### Crystals that contain titanium: mean nearest-neighbour distance and formation energy

The table gives calculated values of the mean nearest-neighbour distance and formation energy for 7 crystals that contain titanium. The calculations were done in GPAW 26.7.0 with PBE. The mean atomic mass is included for comparison. It is found from the formula rather than from the calculations.

```
crystal               mean atomic mass (u)  mean nearest-neighbour distance (Å)  formation energy (eV/atom)
Ba2Ti2Te3Se3 (P-6m2)                    99                               2.8613                       -1.26
TiPd5 (F-43m)                           97                               2.7242                       -0.18
Ti3CoPd2Ge3 (Amm2)                      70                               2.4965                       -0.64
Sr2TiTaO6 (Fm-3m)                       50                               2.1693                       -3.03
Ti3PdSi4 (Pc)                           45                               2.4564                       -0.57
TiNbN2 (P-3m1)                          42                               2.1736                       -1.20
TiNbCN (P-6m2)                          42                               2.0876                       -0.94
```

As a rough trend, the mean atomic mass is higher for crystals whose mean nearest-neighbour distance is larger. Ti3PdSi4 and Sr2TiTaO6 go against this tendency. Ti3PdSi4 has the larger mean nearest-neighbour distance of the two (2.4564 Å against 2.1693 Å), but its mean atomic mass (45 u) is lower than that of Sr2TiTaO6 (50 u). Among these crystals, the mean nearest-neighbour distance is largest for Ba2Ti2Te3Se3 (2.8613 Å) and smallest for TiNbCN (2.0876 Å).